## A table of crystals that contain nitrogen with their formation energy, density and mean nearest-neighbour distance

We start from a table of 9 crystals that contain nitrogen. The columns give the formation energy, density and mean nearest-neighbour distance, which were obtained from PET-OMat-S calculations run in UPET 0.3.1. The mean atomic mass is not a result of the calculations. It follows directly from the chemical formula. These calculations say nothing about whether each crystal can be made, and a few exist only on paper.

```
crystal	formation energy (eV/atom)	density (g/cm³)	mean nearest-neighbour distance (Å)	mean atomic mass (u)
HfVN2 (R3m)	-1.1651	8.29	2.004	64.4
AlGaSbN (Pmc2_1)	-0.2211	5.18	2.146	58.1
Hf2Ti3N5 (Immm)	-1.7779	8.99	2.157	57.1
CdGe2SnN4 (Cm)	0.1537	6.34	1.950	54.1
CaZn2N2 (P2/m)	-0.1988	4.74	2.067	39.8
Al3In2N5 (R-3m)	-0.5125	6.17	2.147	38.1
Ge2SiN4 (Imma)	-0.3405	5.68	1.911	32.8
Li5MoAsPN (Pmmm)	-0.5182	3.56	2.178	27.8
Li4PC2N3 (Amm2)	-0.5393	1.41	1.614	12.5
```

In this set of crystals, knowing the mean nearest-neighbour distance tells us little about the formation energy. AlGaSbN and Hf2Ti3N5 are close in mean nearest-neighbour distance (2.146 Å and 2.157 Å) and still differ clearly in formation energy (-0.2211 eV/atom and -1.7779 eV/atom). The formation energy ranges from -1.7779 eV/atom for Hf2Ti3N5 up to 0.1537 eV/atom for CdGe2SnN4.